Calculated mean nearest-neighbour distance, density and formation energy for crystals of two elements

Below are 12 crystals of two elements with their mean nearest-neighbour distance, density and formation energy, all computed at the PET-OMAD-S level using UPET.

| crystal | structure | mean nearest-neighbour distance (Å) | density (g/cm³) | formation energy (eV/atom) |
|---|---|---|---|---|
| V2B | CdI2 type | 2.090 | 5.62 | −0.213 |
| Be3Sn | P-6m2 | 2.387 | 4.32 | 0.706 |
| CuRe | P4/mmm | 2.553 | 15.81 | 0.361 |
| AlIr | CsCl type | 2.589 | 13.63 | −0.923 |
| W2Ge3 | I4/mmm | 2.656 | 12.99 | 0.133 |
| PdIr2 | I4/mmm | 2.664 | 19.12 | 0.061 |
| SrZn5 | P6/mmm | 2.700 | 6.45 | −0.215 |
| Ge2Sb | P2 | 2.739 | 6.86 | 0.181 |
| Ta5Nb | P2/m | 2.818 | 15.64 | −0.001 |
| HfNb | CsCl type | 2.922 | 11.73 | 0.113 |
| GePb3 | P2/m | 2.962 | 10.32 | 0.115 |
| Hf2Hg | I4/mmm | 3.031 | 14.69 | −0.205 |

The highest formation energy in the table belongs to Be3Sn (0.706 eV/atom), the lowest to AlIr (−0.923 eV/atom). Comparing mean nearest-neighbour distance with formation energy across the table reveals no clear pattern. For CuRe and AlIr, the mean nearest-neighbour distance barely differs (2.553 Å, 2.589 Å), while the formation energy does (0.361 eV/atom, −0.923 eV/atom).